Maximum atomic spin moments of crystals of space group P-31m

Calculations with r2SCAN in VASP 6.6.1 gave maximum atomic spin moments for 11 crystals of space group P-31m, as tabulated below. Before the calculations, each structure was relaxed with PBE+U. The mean atomic mass is not a calculated result. It follows from the formula.

| crystal | max. spin moment of an atom (μB) | mean atomic mass (u) |
|---|---|---|
| V2Ag5O6 | 1.05 | 56.7 |
| Cs2In2Fe2O7 | 4.13 | 55.3 |
| Cs2Co2Ge2O7 | 2.71 | 49.3 |
| Cs2Ni2Ge2O7 | 1.70 | 49.3 |
| Cs2Mn2Ge2O7 | 4.56 | 48.7 |
| K2Ni2Sn2O7 | 1.69 | 41.9 |
| K2In2Fe2O7 | 3.95 | 40.9 |
| Rb2V4O7 | 1.95 | 37.4 |
| Rb2Ni2Si2O7 | 1.72 | 35.1 |
| K2Mn2Ge2O7 | 4.54 | 34.3 |
| K2Ni4O7 | 1.75 | 32.7 |

Of all entries, Cs2Mn2Ge2O7 shows the largest maximum atomic spin moment and V2Ag5O6 the smallest: 4.56 μB against 1.05 μB. No clear link between maximum atomic spin moment and mean atomic mass appears in these data. The maximum atomic spin moment of Cs2Mn2Ge2O7 is 4.56 μB, close to 4.54 μB for K2Mn2Ge2O7. Their mean atomic mass values, 48.7 u and 34.3 u, are clearly apart.